**Aluminium-doped crystals: distance to the site's neighbours and substitution energy**

For each of 12 aluminium-doped crystals the table gives distance to the site's neighbours and substitution energy from PET-OMat-S+D3(BJ) calculations run in UPET 0.3.1.

```
crystal	crystal structure	defect	mean distance to neighbours (Å)	substitution energy (eV)
InSe	R3m	Al-doped, cell of 28 atoms	2.838	3.0
CdTe	wurtzite	Al-doped, cell of 36 atoms	2.657	0.3
Ti2PdPtSi2	Pmn2_1	Al-doped, cell of 24 atoms	2.600	0.8
HfSnS4	Imma	Al-doped, cell of 24 atoms	2.452	-0.8
SrSi2	P4_332	Al-doped, cell of 24 atoms	2.434	0.2
SiS2	Ibam	Al-doped, cell of 48 atoms	2.252	-0.2
MgZnO2	P2	Al-doped, cell of 32 atoms	1.963	-1.7
ScN	zinc blende	Al-doped, cell of 32 atoms	1.942	0.9
Si3Ge3N8	R3	Al-doped, cell of 28 atoms	1.881	0.6
Ge3N4	P6_3/m	Al-doped, cell of 28 atoms	1.852	-1.5
Mg3Zn5O8	Cm	Al-doped, cell of 32 atoms	1.806	-2.5
ZnCdO2	P3m1	Al-doped, −2.4% biaxial strain in the (0001) plane, cell of 36 atoms	1.805	-3.7
```

Al-doped InSe has the highest substitution energy in the table (3.0 eV), and Al-doped ZnCdO2 has the lowest substitution energy (-3.7 eV). In this table, a higher substitution energy usually comes with a larger distance to the site's neighbours. The tendency fails for Al-doped ScN compared with Al-doped HfSnS4. Its substitution energy is higher (0.9 eV against -0.8 eV), but its distance to the site's neighbours is smaller (1.942 Å against 2.452 Å). The 3 crystals that contain oxygen have a mean substitution energy of -2.6 eV, the others one of 0.4 eV. Reference for defect energies: neutral defects, atoms exchanged with the pure elements.